**Volume per atom and static permittivity across crystals that contain scandium**

Below, 7 crystals that contain scandium are compared by their volume per atom and static permittivity. Every entry is a calculated result, obtained with PBEsol in VASP 6.6.1.

```
crystal            volume per atom (Å³)  static relative permittivity
ScAl2GaN4 (P-42m)                  11.6                          10.4
ScAl2InN4 (R3m)                    10.1                          31.5
Sc2GaCu3O6 (C2/m)                  12.1                          13.1
ScInN2 (Pmn2_1)                    14.8                          12.4
ScInAg2O4 (P-3m1)                  14.1                          11.3
ScTaGe2O8 (I-4m2)                  11.2                          16.4
LaScBr4Cl2 (Pm)                    28.9                           9.6
```

The volume per atom ranges from 10.1 Å³ for ScAl2InN4 to 28.9 Å³ for LaScBr4Cl2. Where the static permittivity is higher, the volume per atom is mostly smaller. ScInN2 and ScAl2GaN4 run against this tendency. ScInN2 has the higher static permittivity (12.4 against 10.4), yet its volume per atom is larger (14.8 Å³ against 11.6 Å³).